**Data on crystals of space group P6_3/mmc: mean nearest-neighbour distance and density of states near the Fermi level**

This table collects calculated mean nearest-neighbour distance and density of states near the Fermi level for 18 crystals of space group P6_3/mmc, obtained with PBEsol as implemented in Quantum ESPRESSO 7.5.

| crystal | mean nearest-neighbour distance (Å) | DOS within 0.2 eV of the Fermi level (states/eV per atom) |
|---|---|---|
| Ca2Ge | 3.081 | 0.1 |
| AgGeB | 2.319 | 0.1 |
| CaCuP | 2.535 | 0.2 |
| Mg2PtPb | 2.724 | 0.2 |
| Zr2CS | 2.394 | 0.2 |
| TiGe | 2.501 | 0.3 |
| Cu3Au | 2.564 | 0.3 |
| BaNbS3 | 2.658 | 0.3 |
| GaGeN2 | 1.858 | 0.4 |
| Au2Bi | 2.869 | 0.4 |
| Ti2SiN | 2.211 | 0.4 |
| NiRe3 | 2.657 | 0.4 |
| ScCd3 | 3.004 | 0.6 |
| NiPtGe | 2.504 | 0.6 |
| V2InC | 2.233 | 0.6 |
| Ti2SnP | 2.509 | 0.8 |
| Co2Si | 2.283 | 0.8 |
| Ta3Sn | 2.841 | 1.1 |

For mean nearest-neighbour distance, the extremes are Ca2Ge with 3.081 Å and GaGeN2 with 1.858 Å. No clear connection between mean nearest-neighbour distance and density of states near the Fermi level appears in these data. Although the mean nearest-neighbour distance of Au2Bi (2.869 Å) is close to that of Ta3Sn (2.841 Å), their density of states near the Fermi level differs clearly, at 0.4 states/eV per atom and 1.1 states/eV per atom.